**Crystals that contain hafnium: density and volume per atom**

This entry recorded the density and volume per atom of 18 crystals that contain hafnium. All values were calculated at the PBE level with VASP.

```
crystal                     density (g/cm³)  volume per atom (Å³)
LaHfSb3 (cubic perovskite)              5.7                 39.62
NdHf (rock salt)                        8.8                 30.38
HfPb3 (Cu3Au type)                     12.1                 27.52
Hf3PtBi (Pm-3m)                        11.8                 26.39
Hf5S3 (P6/mmm)                          8.1                 25.41
ZrHf3S8 (P-3m1)                         4.9                 25.11
Hf2Ti (cubic Laves)                    10.3                 21.84
Hf3Ge (P-6m2)                          12.0                 20.96
HfSi (rock salt)                        8.9                 19.21
Hf3Be (I4/mmm)                         11.9                 19.00
HfPd (CsCl type)                       12.9                 18.36
Hf2N (rutile)                          13.1                 15.71
Hf2TiB2 (P-3m1)                         9.3                 15.25
Hf2Si3N (R-3m)                          8.5                 14.82
Hf2SiOF2 (P-3m1)                        9.4                 12.88
ZrHf2C3 (C2/m)                         10.6                 12.68
HfSi2N2 (Fmmm)                          7.4                 11.83
HfC3 (I4/mmm)                           9.2                  9.71
```

The density and the volume per atom showed no evident connection among these crystals. Densities were computed from the mean atomic mass in u and the volume per atom in Å³: the first was divided by the second, and the quotient was multiplied by 1.6605 to give g/cm³. No crystal in the table exceeded LaHfSb3 in volume per atom, which came to 39.62 Å³, and none fell below HfC3, at 9.71 Å³.